Crystals of two elements: density of states near the Fermi level and Fermi velocity

For 19 crystals of two elements, the density of states near the Fermi level and Fermi velocity given here were computed with revTPSS, using VASP.

| crystal | structure | DOS within 0.2 eV of the Fermi level (states/eV per atom) | mean Fermi velocity (×10⁵ m/s) |
|---|---|---|---|
| AlSb | R-3m | 0.51 | 13.9 |
| InSn | C2/m | 0.47 | 13.4 |
| PtSi | zinc blende | 0.40 | 9.7 |
| Cd2Ge | antifluorite | 0.23 | 9.5 |
| Si3Sn | R-3m | 0.51 | 8.1 |
| AlAs | rock salt | 0.37 | 7.4 |
| NbSi2 | I4/mmm | 0.30 | 6.9 |
| YSi2 | P6/mmm | 0.60 | 6.8 |
| NiSi2 | fluorite | 0.30 | 6.4 |
| RuSi2 | fluorite | 0.72 | 5.8 |
| RhRu | P4/nmm | 1.04 | 5.5 |
| LaGa2 | P6/mmm | 0.53 | 4.8 |
| RuW3 | P2/m | 0.84 | 4.5 |
| WAs | I4_1md | 0.61 | 4.2 |
| PtW | Pmma | 0.64 | 4.0 |
| TaAl2 | fluorite | 1.04 | 3.8 |
| FeS | NiAs type | 0.88 | 2.8 |
| CoS | NiAs type | 0.74 | 2.8 |
| PaN | wurtzite | 1.24 | 2.0 |

Crystals with a higher Fermi velocity tend to have a lower density of states near the Fermi level, though the trend is not strict. Among the crystals that break the pattern are AlSb and NbSi2, where a higher Fermi velocity for AlSb (13.9 ×10⁵ m/s against 6.9 ×10⁵ m/s) goes with a higher density of states near the Fermi level (0.51 states/eV per atom against 0.30 states/eV per atom). A mean density of states near the Fermi level of 0.87 states/eV per atom is found for the 3 crystals that contain ruthenium, compared with 0.59 states/eV per atom for all other entries. The density of states near the Fermi level ranges from 0.23 states/eV per atom for Cd2Ge to 1.24 states/eV per atom for PaN.